Here we collect the density of states near the Fermi level and maximum atomic spin moment of 7 point defects in crystals that contain sulfur. The values come from calculations with PBE, run in Quantum ESPRESSO 7.5.

```
crystal    crystal structure                                         defect  DOS within 0.4 eV of the Fermi level (states/eV per atom)  max. spin moment of an atom (μB)
CoNi2S4             I4_1/amd                     Bi-doped, cell of 28 atoms                                                      0.627                              0.61
NiS                rock salt                     Cu-doped, cell of 28 atoms                                                      0.678                              0.28
MnS2                    Pa-3                                       12.5% Fe                                                      0.524                              1.10
VTl2CS                 P-6m2                                       12.5% Pb                                                      0.557                              0.98
Cr2CuS4               spinel                     Li-doped, cell of 28 atoms                                                      0.418                              2.52
ScS                     R-3m  25% Ti, +3% biaxial strain in the (111) plane                                                      0.699                              0.92
CoCu2SiS4              I-42m                   Si vacancy, cell of 31 atoms                                                      0.570                              2.00
```

The density of states near the Fermi level is highest for ScS with 25% Ti, at 0.699 states/eV per atom. It is lowest for Li-doped Cr2CuS4, at 0.418 states/eV per atom. There is an inverse trend between the density of states near the Fermi level and the maximum atomic spin moment. Crystals with a higher density of states near the Fermi level mostly show a smaller maximum atomic spin moment. ScS with 25% Ti and Bi-doped CoNi2S4 break the pattern. The density of states near the Fermi level is 0.699 states/eV per atom for ScS with 25% Ti and 0.627 states/eV per atom for Bi-doped CoNi2S4. The maximum atomic spin moment is 0.92 μB for ScS with 25% Ti and 0.61 μB for Bi-doped CoNi2S4, so that of ScS with 25% Ti is larger.